This table lists 12 point defects in crystals that contain gallium together with their change in volume per atom and distance to the site's neighbours, each computed with PET-MAD-S 1.6 as implemented in UPET.

```
crystal	crystal structure	defect	change in volume (%)	mean distance to neighbours (Å)
AlGa2InSb4	P3m1	Ge-doped, cell of 32 atoms	-1.55	2.4858
Al3GaBiSb3	Pmm2	Si-doped, cell of 32 atoms	-0.45	2.6497
Ga2Pt	I4/mmm	25% Zn, −0.8% biaxial strain in the (001) plane	-0.39	2.5816
Ga2HgTe4	I-4	Zn-doped, cell of 35 atoms	-0.39	2.6355
Ga3AlAs4	Amm2	6.25% Si	-0.19	2.3888
Al2Ga2SbP3	R3m	Te-doped, cell of 32 atoms	0.19	2.6660
Ga4Sb3As	R3m	25% Si	0.37	2.6240
AlGa2BAs4	P3m1	Cd-doped, cell of 72 atoms	0.58	2.5332
GaInTe2	R-3m	Hg-doped, cell of 28 atoms	0.95	3.0732
AlGaAsN	P3m1	Sb-doped, cell of 36 atoms	1.60	2.5209
Ga2AsP	P-4m2	Te-doped, cell of 32 atoms	1.85	2.6660
GaP	zinc blende	12.5% Ge	1.98	2.3755
```

Hg-doped GaInTe2 shows the largest distance to the site's neighbours of the set (3.0732 Å). At the other end lies GaP with 12.5% Ge, with 2.3755 Å. For the crystals listed, knowledge of the distance to the site's neighbours gives little indication of the change in volume per atom. For Si-doped Al3GaBiSb3 and Te-doped Ga2AsP, the distance to the site's neighbours differs only slightly (2.6497 Å versus 2.6660 Å), while the change in volume per atom differs clearly (-0.45 % versus 1.85 %).